### Table of interlayer binding energy and layer spacing for sheets that contain cadmium

Below are calculated interlayer binding energy and layer spacing for 7 sheets that contain cadmium. The values come from PBE+D3(BJ) calculations run in VASP.

```
crystal,form,binding energy of the two layers (J/m²),layer spacing (Å)
CdCl2,"parallel, Cl over Cl",0.120,6.5475
Sc2CdSe4,"turned 180°, Se over Sc",0.304,12.9550
CdF2,"parallel, F over F",0.105,5.0481
Cd2AsI,"turned 180°, I over a hollow",0.284,7.2751
Cd2AsBr,"turned 180°, Cd over Br",0.270,7.1256
CdI2,"parallel, I over Cd",0.209,6.8826
Cd2PCl,"turned 180°, Cd over Cd",0.180,7.2693
```

The interlayer binding energy ranges from 0.105 J/m² for CdF2 to 0.304 J/m² for Sc2CdSe4. Across the table, layer spacing and interlayer binding energy largely rise together. Cd2PCl and Cd2AsBr do not follow this: Cd2PCl has the larger layer spacing (7.2693 Å against 7.1256 Å), but its interlayer binding energy is lower (0.180 J/m² against 0.270 J/m²). For Cd2AsI and Cd2PCl the layer spacing nearly matches (7.2751 Å, 7.2693 Å), while the interlayer binding energy clearly does not (0.284 J/m², 0.180 J/m²).